**Results for films with (001) faces that contain sulfur: minimum direct gap, electron affinity and ionisation energy**

All values below come from HSE06 calculations in Quantum ESPRESSO and give the minimum direct gap, electron affinity and ionisation energy of 6 films with (001) faces that contain sulfur. All structures were relaxed with PBEsol before these calculations.

| crystal | crystal structure | film | minimum direct gap (eV) | electron affinity (eV) | ionisation energy (eV) |
|---|---|---|---|---|---|
| Li2Cu4S3(001) | – | 8 Å, Li at the surface | 1.6 | 2.166 | 3.754 |
| Cu4Ag2S3(001) | – | 8 Å, Ag at the surface | 1.6 | 2.663 | 4.243 |
| Cu4Au2S3(001) | – | 8 Å, Au at the surface | 1.9 | 3.204 | 5.115 |
| Ti3S2O4(001) | – | 7 Å, S at the surface | 2.0 | 5.525 | 7.554 |
| Cu2S(001) | – | 8 Å, Cu at the surface | 2.5 | 3.098 | 5.239 |
| CaS(001) | rock salt | 8.5 Å | 3.6 | 1.854 | 5.427 |

At the top in ionisation energy stands Ti3S2O4(001) with 7.554 eV, at the bottom Li2Cu4S3(001) with 3.754 eV. As a rule, where the minimum direct gap is larger, the ionisation energy is higher too. Compare Cu2S(001) with Ti3S2O4(001): the minimum direct gap of Cu2S(001) is larger at 2.5 eV (against 2.0 eV), but its ionisation energy of 5.239 eV is lower than the 7.554 eV of Ti3S2O4(001).